Calculated band gap and ionisation energy of films that contain aluminium

For 9 films that contain aluminium I computed band gap and ionisation energy at the AM05 level in Quantum ESPRESSO. The table gives the values. For the structures, I used those obtained earlier by relaxation with PBE.

| crystal | crystal structure | film | band gap (eV) | ionisation energy (eV) |
|---|---|---|---|---|
| Al2GaAs2P(010) | Cm | 4.0 Å | 1.92 | 5.57 |
| AlP(10-10) | wurtzite | 10.1 Å | 1.78 | 5.62 |
| Al6As5P(10-10) | P31m | 12.0 Å | 1.55 | 5.37 |
| Al2InAs2P(100) | Imm2 | 8.2 Å | 1.20 | 5.24 |
| Al5As3P2(110) | – | 10 Å, P at the surface | 0.79 | 5.36 |
| AlAs(110) | – | 10 Å, As at the surface | 0.78 | 5.30 |
| Sc2AlN3(001) | Immm | 18.5 Å | 0.63 | 3.28 |
| Al5Sb2As3(110) | – | 10 Å, Sb at the surface | 0.27 | 4.70 |
| ScAlInN3(001) | – | 13 Å, In at the surface | 0.25 | 3.30 |

As a rule, the band gap is larger where the ionisation energy is higher, though not in every case. This does not hold for AlP(10-10) and Al2GaAs2P(010). Although AlP(10-10) has the higher ionisation energy (5.62 eV against 5.57 eV), its band gap of 1.78 eV is smaller than that of Al2GaAs2P(010), 1.92 eV. The largest band gap in the table belongs to Al2GaAs2P(010) (1.92 eV), the smallest to ScAlInN3(001) (0.25 eV). Among the entries, 5 crystals contain phosphorus. Their mean band gap comes to 1.45 eV, while the remaining crystals give 0.48 eV. Although the ionisation energy of Al6As5P(10-10) (5.37 eV) is close to that of Al5As3P2(110) (5.36 eV), their band gaps differ clearly, at 1.55 eV and 0.79 eV.